The table below collects the calculated degrees of spin polarisation near the Fermi level of 8 crystals of space group Pmmm that contain nitrogen, obtained with PBEsol in VASP 6.6.1. The mean atomic mass is given by the chemical formula alone and was not calculated.

| crystal | mean atomic mass (u) | degree of spin polarisation (%) |
|---|---|---|
| Cr2NClF2 | 32 | 30.15 |
| Cr4CN3 | 33 | 34.27 |
| Mn2NClF2 | 33 | 40.79 |
| Fe2NClF2 | 33 | 26.27 |
| Mn3Al2Co3N2 | 42 | 5.97 |
| HfTi2CrN4 | 48 | 5.96 |
| Mn3Co3Ni2N2 | 49 | 13.93 |
| Mn3In2Co3N2 | 60 | 21.34 |

At the top of the range in degree of spin polarisation near the Fermi level stands Mn2NClF2 with 40.79 %, while HfTi2CrN4, with 5.96 %, sits at the bottom. Broadly, the mean atomic mass and the degree of spin polarisation near the Fermi level move in opposite directions, with some exceptions. One exception is Mn2NClF2: its mean atomic mass is higher than that of Cr2NClF2 (33 u against 32 u), yet its degree of spin polarisation near the Fermi level, 40.79 %, is higher than that of Cr2NClF2, 30.15 %. Splitting the table, the 3 crystals that contain chlorine average 32.40 % in degree of spin polarisation near the Fermi level, and the rest 16.29 %. Whether every one of these crystals can be made is not something these calculations reveal, and some exist only on paper.